This table covers 9 single layers. The columns give mean nearest-neighbour distance and minimum direct gap, calculated with LDA using GPAW 26.7.0.

| crystal | mean nearest-neighbour distance (Å) | minimum direct gap (eV) |
|---|---|---|
| ScSnSbTe4 | 2.94 | 0.53 |
| SrPbPI | 2.93 | 1.23 |
| ZrHfAs2I2 | 2.76 | 0.88 |
| In4Te2SeS | 2.62 | 1.45 |
| Sn2SeS | 2.61 | 0.97 |
| TiPI | 2.53 | 0.84 |
| SiPbSbAs | 2.49 | 1.01 |
| PtSe2 | 2.48 | 1.55 |
| HfRe2MoSe4S4 | 2.42 | 0.86 |

The mean nearest-neighbour distance ranges from 2.42 Å for HfRe2MoSe4S4 to 2.94 Å for ScSnSbTe4. Between the minimum direct gap and the mean nearest-neighbour distance, this table shows no clear connection.